Crystals that contain tantalum: longitudinal speed of sound, volume per atom and Poisson's ratio

The table below lists the longitudinal speed of sound, volume per atom and Poisson's ratio of 11 crystals that contain tantalum, all calculated with PET-OMAD-S in UPET 0.3.1.

```
crystal	longitudinal speed of sound (km/s)	volume per atom (Å³)	Poisson's ratio
Li2TaAsO6 (R-3)	6.998	9.7	0.232
HfTa2V2C5 (Immm)	6.690	10.3	0.250
TaNbCN (P4/mmm)	6.670	10.7	0.287
Ta2VC3 (P-3m1)	6.619	10.2	0.260
Ta2Nb3WC6 (C2/m)	6.447	10.9	0.302
Ta2Nb2TeC2S (Pmn2_1)	5.901	14.6	0.271
Ti2TaRu3 (Cmmm)	5.600	14.6	0.319
TaSiGe (P4/nmm)	5.341	15.8	0.260
Ta4V6SiGe (P-3m1)	5.194	14.4	0.319
Ta2Si (I4/mcm)	4.790	15.8	0.295
TaSiBi (P4/nmm)	4.233	19.2	0.253
```

There is a tendency for a larger volume per atom to go with a lower longitudinal speed of sound. It is a tendency, not a strict rule. The tendency does not hold for Ta2Nb2TeC2S and Ta4V6SiGe. Although Ta2Nb2TeC2S has a larger volume per atom (14.6 Å³ against 14.4 Å³), its longitudinal speed of sound (5.901 km/s) is higher than that of Ta4V6SiGe (5.194 km/s).

Among the 4 crystals that contain silicon, the volume per atom averages 16.3 Å³, while the other crystals average 11.6 Å³. TaSiBi has the largest volume per atom in the table, at 19.2 Å³. The smallest volume per atom belongs to Li2TaAsO6, at 9.7 Å³.